Here we compare 16 crystals of four elements by their formation energy and mean nearest-neighbour distance. All values come from calculations with PBE in VASP.

```
crystal              formation energy (eV/atom)  mean nearest-neighbour distance (Å)
NbV2WO8 (P2/m)                            -2.33                               1.9705
ZrInAuPd (P4mm)                           -0.51                               2.9021
LiCrC2O6 (R32)                            -1.61                               1.4693
Sn4TeSeS6 (R3m)                           -0.32                               2.6455
CdHgSn3Se5 (Cm)                           -0.36                               2.8596
CaFeCoBi2 (I-4m2)                          0.03                               2.8310
Co3Ru3WMo (P3m1)                          -0.01                               2.5592
TaGaGeC (P3m1)                             0.24                               2.2102
Zr2HfGeS8 (P-4m2)                         -0.96                               2.4991
Zn2WGeO6 (R3)                             -1.58                               1.9179
Lu2Ru2SiGe (Pmn2_1)                       -0.78                               2.6107
InCuGe2O6 (R3)                            -1.37                               1.9477
ZnCd3SeS3 (Pmm2)                          -0.66                               2.4798
HfTa6SiC4 (P-6m2)                         -0.53                               2.3205
La4Al3FeO12 (Im-3m)                       -3.05                               2.0587
Sr2TiRuS6 (I4/m)                          -1.18                               2.5210
```

The smallest mean nearest-neighbour distance belongs to LiCrC2O6 (1.4693 Å), the largest mean nearest-neighbour distance to ZrInAuPd (2.9021 Å). In most cases, a crystal with a larger mean nearest-neighbour distance also shows a higher formation energy. Compare Lu2Ru2SiGe with TaGaGeC: the mean nearest-neighbour distance is 2.6107 Å for Lu2Ru2SiGe and 2.2102 Å for TaGaGeC, while the formation energy is -0.78 eV/atom and 0.24 eV/atom. So the crystal with the larger mean nearest-neighbour distance here has the lower formation energy. ZrInAuPd and Co3Ru3WMo also break the tendency: ZrInAuPd has the larger mean nearest-neighbour distance, 2.9021 Å against 2.5592 Å, but its formation energy of -0.51 eV/atom is lower than the -0.01 eV/atom of Co3Ru3WMo.